For 16 indium-doped crystals that contain oxygen we calculated the change in volume per atom, distance to the site's neighbours and maximum atomic spin moment with PBE, using the unnamed plane-wave code. The results are collected in the table below.

\begin{tabular}{lrrrrr}
\hline
crystal & crystal structure & defect & change in volume (\%) & mean distance to neighbours (Å) & max. spin moment of an atom (μB) \\
\hline
SrSnB2O6 & R-3 & In-doped, cell of 40 atoms & 1.186 & 2.18 & 0.054 \\
Mg2SiSnO6 & R3 & In-doped, cell of 40 atoms & 4.840 & 2.16 & 0.070 \\
Mg2SiGeO6 & R3 & In-doped, cell of 40 atoms & 4.410 & 2.13 & 0.078 \\
MgCdSn2O6 & R3 & In-doped, cell of 40 atoms & 0.496 & 2.20 & 0.092 \\
SnO2 & Pbcn & In-doped, cell of 24 atoms & 1.601 & 2.18 & 0.106 \\
TiSiO4 & P2 & In-doped, cell of 36 atoms & 4.125 & 2.03 & 0.118 \\
MgZnSn4O10 & Amm2 & In-doped, cell of 48 atoms & 0.331 & 2.19 & 0.128 \\
Si2GeO6 & C2 & In-doped, cell of 36 atoms & 4.031 & 2.03 & 0.149 \\
ScTaPb2O6 & Amm2 & In-doped, cell of 30 atoms & -0.077 & 2.26 & 0.151 \\
ZrTiPb2O6 & P4mm & In-doped, cell of 30 atoms & 0.297 & 2.32 & 0.171 \\
HfTiPb2O6 & I4mm & In-doped, cell of 40 atoms & 0.349 & 2.67 & 0.179 \\
Mg2SnO4 & Imma & In-doped, cell of 28 atoms & 0.627 & 2.18 & 0.210 \\
ZrHfTi2O8 & Pmm2 & In-doped, cell of 24 atoms & 4.112 & 2.17 & 0.451 \\
VMnB2O6 & R-3 & In-doped, cell of 40 atoms & 2.130 & 2.17 & 3.763 \\
V2Mn2O7 & C2/m & In-doped, cell of 33 atoms & 1.302 & 2.20 & 3.820 \\
TiMn2SnO6 & R3 & In-doped, cell of 40 atoms & 0.811 & 2.20 & 4.038 \\
\hline
\end{tabular}

In-doped Mg2SiSnO6 shows the largest change in volume per atom (4.840 %) and In-doped ScTaPb2O6 the smallest (−0.077 %). A larger distance to the site's neighbours is, on the whole, accompanied by a smaller change in volume per atom. This tendency is not without exceptions. In-doped V2Mn2O7 has a larger distance to the site's neighbours than In-doped Mg2SnO4 (2.20 Å against 2.18 Å), yet its change in volume per atom is larger (1.302 % against 0.627 %). Averaged over the 4 crystals that contain silicon, the change in volume per atom is 4.351 %. For the other crystals the mean is 1.097 %. A similar distance to the site's neighbours does not imply a similar change in volume per atom: In-doped MgZnSn4O10 and In-doped ZrHfTi2O8, at 2.19 Å and 2.17 Å, have changes in volume per atom of 0.331 % and 4.112 % respectively.